**Elastic constant C13 and lattice parameter a for a set of crystals of space group P-3m1 that contain phosphorus**

This entry collects calculated values of the elastic constant C13 and lattice parameter a for 7 crystals of space group P-3m1 that contain phosphorus. All calculations were carried out in SevenNet at the SevenNet-l3i5 level.

```
crystal    C13 (GPa)  a (Å)
Li3Bi2PS6       24.2   3.86
SrCa2P2         25.4   4.72
Nb4BPS2        124.2   3.37
MnNiP2         159.4   3.33
ReMoP2         258.8   3.28
Nb4BPO2        186.1   3.05
Nb4BPTe2       132.7   3.63
```

At the upper end of the lattice parameter a values stands SrCa2P2, with 4.72 Å. At the lower end stands Nb4BPO2, with 3.05 Å. Taken as a whole, the data suggest that a higher elastic constant C13 is usually accompanied by a smaller lattice parameter a. An exception is SrCa2P2 compared with Li3Bi2PS6: its elastic constant C13 is higher, 25.4 GPa against 24.2 GPa, yet its lattice parameter a, 4.72 Å, is larger than the 3.86 Å of Li3Bi2PS6.